## Data on crystals of space group Cmmm: volume per atom and density

For 11 crystals of space group Cmmm, the volume per atom and density given here were obtained from PET-OMat-S calculations carried out with UPET. The mean atomic mass needs no calculation of the crystal and is obtained from the formula alone.

\begin{tabular}{lrrr}
\hline
crystal & volume per atom (Å³) & mean atomic mass (u) & density (g/cm³) \\
\hline
AgPt3 & 15.93 & 173.3 & 18.061 \\
HfW & 18.41 & 181.2 & 16.337 \\
Ag2Ir3Ru5 & 14.72 & 129.8 & 14.643 \\
TaSi & 15.85 & 104.5 & 10.947 \\
FePd3 & 14.66 & 93.8 & 10.619 \\
MnFeCo & 11.37 & 56.6 & 8.262 \\
InAlN2 & 10.81 & 42.5 & 6.524 \\
TaGaSe4 & 24.88 & 94.4 & 6.303 \\
Cd3PbS4 & 22.37 & 84.1 & 6.242 \\
MnRuO4 & 10.61 & 36.7 & 5.740 \\
Al3Sn & 19.82 & 49.9 & 4.181 \\
\hline
\end{tabular}

The density ranges from 4.181 g/cm³ for Al3Sn up to 18.061 g/cm³ for AgPt3. The density and the mean atomic mass tend to rise together: where the density is higher, the mean atomic mass is mostly higher too. MnFeCo and TaGaSe4 go against this: MnFeCo has the higher density of the two (8.262 g/cm³ against 6.303 g/cm³), yet its mean atomic mass is lower (56.6 u against 94.4 u). Because density is mean atomic mass divided by volume per atom, the heavier atoms of TaGaSe4 are more than offset by its larger volume per atom, 24.88 Å³ against 11.37 Å³ for MnFeCo, making TaGaSe4 the less dense of the two. InAlN2 and Cd3PbS4 likewise depart from the tendency, since InAlN2 has the higher density (6.524 g/cm³ versus 6.242 g/cm³) while its mean atomic mass of 42.5 u is lower than the 84.1 u found for Cd3PbS4. The atoms of Cd3PbS4 take up more room than those of InAlN2, 22.37 Å³ per atom compared with 10.81 Å³, and this is why Cd3PbS4 is the less dense crystal although its atoms are heavier. Density is simply mean atomic mass divided by volume per atom.